Below are elastic constant C11, density and elastic constant C33 for 13 crystals that contain cobalt. The values come from EAM calculations run in LAMMPS 22 Jul 2025.

| crystal | structure | C11 (GPa) | density (g/cm³) | C33 (GPa) |
|---|---|---|---|---|
| Al5Co | R-3c | 84 | 3.67 | 139.03 |
| Co2NiCu3 | P4/mmm | 265 | 8.92 | 187.02 |
| Fe4CoNiPd2 | R3m | 275 | 9.34 | 309.64 |
| Co3Pt3Mo2 | P-4m2 | 244 | 14.44 | 226.47 |
| FeCo2Cu | P4/mmm | 171 | 8.61 | 171.13 |
| FeCoPd2 | I-4m2 | 223 | 10.28 | 227.82 |
| Fe6CoPt5 | P4/mmm | 256 | 15.15 | 179.69 |
| Co5Pd | R32 | 254 | 9.38 | 316.22 |
| Fe6CoPd5 | P4/mmm | 215 | 9.80 | 180.52 |
| TiTaAl5Co | P4/mmm | 135 | 5.47 | 115.54 |
| Co3Ni3Cu2 | R-3m | 220 | 8.72 | 260.38 |
| Co6PdPt | P4/mmm | 225 | 11.27 | 225.86 |
| Co2NiCu | R-3m | 280 | 8.88 | 295.63 |

Co5Pd has the highest elastic constant C33 in the table, 316.22 GPa. TiTaAl5Co has the lowest, 115.54 GPa. Mostly, the elastic constant C33 is higher in crystals whose elastic constant C11 is higher. Against the trend, Fe6CoPt5 has a higher elastic constant C11 than Co3Ni3Cu2, 256 GPa against 220 GPa, and an elastic constant C33 that is lower, 179.69 GPa against 260.38 GPa. With elastic constant C11 values of 256 GPa and 254 GPa, Fe6CoPt5 and Co5Pd are almost alike. In elastic constant C33 they are not: 179.69 GPa against 316.22 GPa.